# Net spin moments per atom of crystals that contain copper

Calculations with r2SCAN in VASP gave the net spin moments per atom of 14 crystals that contain copper shown in the table. Before the property calculations, each structure was relaxed with LDA. Mean atomic mass is derived from the formula, not from the calculations.

| crystal | structure | net moment per atom (μB) | mean atomic mass (u) |
|---|---|---|---|
| Mg2CuO3 | P-3m1 | 0.17 | 26.69 |
| V2CdCuO7 | C2 | 0.09 | 35.44 |
| CdCuF4 | P4/mmm | 0.00 | 41.99 |
| In2CuGeO6 | P-6m2 | 0.12 | 46.18 |
| ZnCu2SnO4 | P-3m1 | 0.07 | 46.90 |
| VCu2BrN2 | P-6m2 | 0.14 | 47.66 |
| GaIn4CuO8 | F-43m | 0.02 | 51.47 |
| Co2Ni2Cu | R3m | 0.98 | 59.76 |
| Co4Cu | Immm | 1.43 | 59.86 |
| CrCuSe2 | R3m | 0.75 | 68.37 |
| Cr2CuSe4 | spinel | 0.74 | 69.06 |
| Fe2CuSe4 | spinel | 0.40 | 70.16 |
| Cr2CuAgSe4 | Cm | 0.75 | 73.91 |
| CoNiCuPt | Pmmm | 0.78 | 94.06 |

The data show a general tendency for mean atomic mass to increase as net spin moment per atom increases. Mg2CuO3 and GaIn4CuO8 do not follow this tendency. The net spin moment per atom of Mg2CuO3 is larger (0.17 μB vs. 0.02 μB), yet its mean atomic mass is lower than that of GaIn4CuO8 (26.69 u vs. 51.47 u). Likewise, Co2Ni2Cu (net spin moment per atom 0.98 μB, mean atomic mass 59.76 u) and Fe2CuSe4 (net spin moment per atom 0.40 μB, mean atomic mass 70.16 u) do not follow the tendency: Co2Ni2Cu has the larger net spin moment per atom, but its mean atomic mass is lower.